Calculated values of electron affinity and minimum direct gap for 6 films that contain chlorine follow. Method: r2SCAN+D3(BJ), program: GPAW 26.7.0. The crystal structures had been relaxed with PBEsol before these calculations.

```
crystal         crystal structure    film  electron affinity (eV)  minimum direct gap (eV)
CsCl(001)               rock salt  10.4 Å                     0.7                    5.463
KCl(001)                rock salt  18.7 Å                     0.7                    5.829
Na2BrCl(110)               P4/mmm  14.4 Å                     1.4                    5.472
NaCl(110)               rock salt  11.9 Å                     1.4                    5.178
Cd2AsCl(11-20)               P3m1   4.4 Å                     3.6                    2.413
CuCl(110)             zinc blende  11.2 Å                     3.7                    1.826
```

Crystals with a larger electron affinity mostly have a smaller minimum direct gap. The trend breaks for Na2BrCl(110) and CsCl(001). Although the electron affinity of Na2BrCl(110) is larger, at 1.4 eV against 0.7 eV, its minimum direct gap of 5.472 eV is larger than the 5.463 eV of CsCl(001).